# Computed longitudinal speed of sound, elastic constant C33 and transverse speed of sound of some crystals of three elements

Using the unnamed code, the longitudinal speed of sound, elastic constant C33 and transverse speed of sound of 9 crystals of three elements were calculated with PBEsol. The results are set out in the table below.

```
crystal  structure  longitudinal speed of sound (km/s)  C33 (GPa)  transverse speed of sound (km/s)
MgGeSe3        R-3                                4.24       88.5                             2.071
MgZn4O5      I-4m2                                6.13      161.2                             2.816
Zr3GeO8      I-42m                                7.08      338.9                             3.301
AlWN2         P3m1                                6.59      577.8                             3.385
Ce2YO3       P-3m1                                5.98      244.8                             3.403
TaVC2        P-6m2                                6.72      729.3                             3.483
Al3CoRh       P3m1                                6.64      305.3                             3.571
TaNb2N3        R32                                7.90      825.5                             4.726
Ti3AlC2   P6_3/mmc                                8.97      310.9                             5.589
```

The elastic constant C33 ranges from 88.5 GPa for MgGeSe3 to 825.5 GPa for TaNb2N3. As a rule, though not always, the crystals whose elastic constant C33 is higher are also those whose longitudinal speed of sound is higher. The tendency has exceptions. One is TaVC2, which has a higher elastic constant C33 than Ti3AlC2 (729.3 GPa against 310.9 GPa) but a longitudinal speed of sound of 6.72 km/s, lower than the 8.97 km/s of Ti3AlC2. With an elastic constant C33 of 305.3 GPa, Al3CoRh is very close to Ti3AlC2, at 310.9 GPa. The longitudinal speed of sound is another matter: 6.64 km/s for Al3CoRh, 8.97 km/s for Ti3AlC2.